## Mean nearest-neighbour distance and surface energy of films with (100) faces that contain silver

We use UPET 0.3.1 with PET-MAD-S 1.6 to calculate the mean nearest-neighbour distance and surface energy of 6 films with (100) faces that contain silver. The table shows the results.

| crystal | crystal structure | film | mean nearest-neighbour distance (Å) | surface energy (J/m²) |
|---|---|---|---|---|
| Li4AgCl5(100) | I4/mmm | 3.7 Å | 2.35 | 0.28 |
| Ag2SnSeS2(100) | Cmc2_1 | 18.3 Å | 2.45 | 0.18 |
| BaAgRhAs2(100) | I-4m2 | 8.9 Å | 2.62 | 0.59 |
| LaAl3Ag(100) | I4mm | 13.1 Å | 2.71 | 1.19 |
| Hf4CuAg(100) | C2/m | 22.7 Å | 2.84 | 2.74 |
| Ag3Sn(100) | Pmmn | 9.8 Å | 2.93 | 0.72 |

The highest surface energy we find is that of Hf4CuAg(100), 2.74 J/m², and the lowest surface energy is that of Ag2SnSeS2(100), 0.18 J/m². The surface energy and the mean nearest-neighbour distance mostly rise together: a higher surface energy usually comes with a larger mean nearest-neighbour distance. Compared with Ag2SnSeS2(100), Li4AgCl5(100) goes against the trend. It has a higher surface energy, 0.28 J/m² instead of 0.18 J/m², and still its mean nearest-neighbour distance of 2.35 Å is smaller than the 2.45 Å of Ag2SnSeS2(100).